Results for crystals of two elements: c-axis Drude plasma energy, density and c-axis product of resistivity and mean free path

This entry records c-axis Drude plasma energy, density and c-axis product of resistivity and mean free path of 9 crystals of two elements. The values were calculated with PBEsol, using the unnamed code.

| crystal | structure | c-axis Drude plasma energy (eV) | density (g/cm³) | c-axis product of resistivity and mean free path (×10⁻¹⁶ Ω m²) |
|---|---|---|---|---|
| CaSi2 | CdI2 type | 2.7 | 2.55 | 46.9 |
| LaRu2 | P6/mmm | 3.0 | 8.61 | 17.1 |
| AgSb | P3m1 | 5.2 | 8.75 | 17.1 |
| LaPd2 | P6/mmm | 3.5 | 8.96 | 25.1 |
| PdSn | P6/mmm | 6.5 | 9.29 | 8.6 |
| NbMo | P4/nmm | 7.9 | 9.61 | 7.2 |
| TiRu3 | I4/mmm | 5.9 | 10.55 | 6.3 |
| AgAu3 | P-3m1 | 7.6 | 17.16 | 11.1 |
| PtIr | WC type | 7.1 | 22.00 | 3.8 |

On the whole, a larger c-axis product of resistivity and mean free path went with a lower density in this table. Against this tendency, AgAu3 had a larger c-axis product of resistivity and mean free path than NbMo (11.1 ×10⁻¹⁶ Ω m² and 7.2 ×10⁻¹⁶ Ω m²) but a higher density (17.16 g/cm³ and 9.61 g/cm³). At the top of the range in density stood PtIr with 22.00 g/cm³, and at the bottom CaSi2 with 2.55 g/cm³.